### Table of band gap, density, formation energy and mean nearest-neighbour distance for crystals of space group R3

For 11 crystals of space group R3, the band gap, density, formation energy and mean nearest-neighbour distance were computed with PBEsol, using GPAW. The results are given in the table.

```
crystal     band gap (eV)  density (g/cm³)  formation energy (eV/atom)  mean nearest-neighbour distance (Å)
YSc3O6              4.273             4.26                     -3.5617                                2.093
ScAl2GaO6           4.547             4.54                     -2.8734                                1.929
LaYSc2O6            4.102             4.82                     -3.4567                                2.135
GaIn3S6             0.415             4.82                     -0.5870                                2.495
Al2GaInSe6          0.206             5.44                     -0.6204                                2.544
Al4NiCu3            0.000             5.74                     -0.2929                                2.450
ScAlGaBiO6          2.866             6.77                     -2.3946                                1.993
Pt3TeSe3S2          0.000             9.36                     -0.3915                                2.473
HfNiBi2O6           1.308             9.56                     -1.7470                                2.105
Pt3TeO6             0.000            10.39                     -0.2646                                2.025
Os4Si3Ge            0.430            13.96                     -0.2702                                2.394
```

The formation energy and the band gap tend to move in opposite directions here: a higher formation energy usually comes with a smaller band gap. Compare Os4Si3Ge with Al2GaInSe6. Although Os4Si3Ge has the higher formation energy (-0.2702 eV/atom versus -0.6204 eV/atom), its band gap of 0.430 eV is larger than the 0.206 eV of Al2GaInSe6. The 4 crystals that contain scandium have a mean formation energy of -3.0716 eV/atom, compared with -0.5962 eV/atom for the others. The formation energy ranges from -3.5617 eV/atom for YSc3O6 to -0.2646 eV/atom for Pt3TeO6.